## Table: formation energy, band gap and volume per atom of crystals that contain fluorine

I've put the formation energy, band gap and volume per atom of 16 crystals that contain fluorine into the table below. The figures come from PBE+D3 calculations run in SIESTA.

| crystal | structure | formation energy (eV/atom) | band gap (eV) | volume per atom (Å³) |
|---|---|---|---|---|
| Rb4Cl3F | Pm-3m | -2.4021 | 4.43 | 34.5 |
| BaCaI2F2 | R3m | -3.0966 | 3.72 | 28.9 |
| Rb4ClF3 | Pm-3m | -2.6883 | 5.02 | 27.6 |
| CsF | rock salt | -2.9769 | 5.39 | 27.4 |
| BaCaBr2F2 | R3m | -3.2946 | 5.01 | 25.6 |
| BaCaCl2F2 | R3m | -3.4365 | 5.97 | 23.5 |
| CsNaF2 | P4/mmm | -2.7211 | 3.99 | 22.4 |
| Ba3CdF8 | Pm-3m | -3.6416 | 4.65 | 18.3 |
| CaHgF4 | Cmmm | -2.8122 | 2.91 | 16.9 |
| BiAsF10 | P4/m | -1.7220 | 1.57 | 15.2 |
| Ca3CdF8 | Pm-3m | -3.7002 | 5.00 | 13.8 |
| CaMgF4 | Cmcm | -3.8005 | 5.82 | 13.5 |
| CaMgF4 | Cmc2_1 | -3.8514 | 6.66 | 12.8 |
| MgZnNF | P-6m2 | -1.4208 | 0.00 | 12.2 |
| Zn3CdF8 | Pm-3m | -2.3370 | 3.23 | 11.5 |
| Mg3CdF8 | Pm-3m | -3.2390 | 4.57 | 11.3 |

The volume per atom and the band gap seem to vary quite independently of each other in these crystals. The mean volume per atom is 28.5 Å³ for the 3 crystals that contain chlorine and 17.7 Å³ for all the others. Measured band gaps are usually larger than those calculated with PBE+D3. Whether all of these crystals can be made is not something calculations like these can settle. Some of them exist only on paper.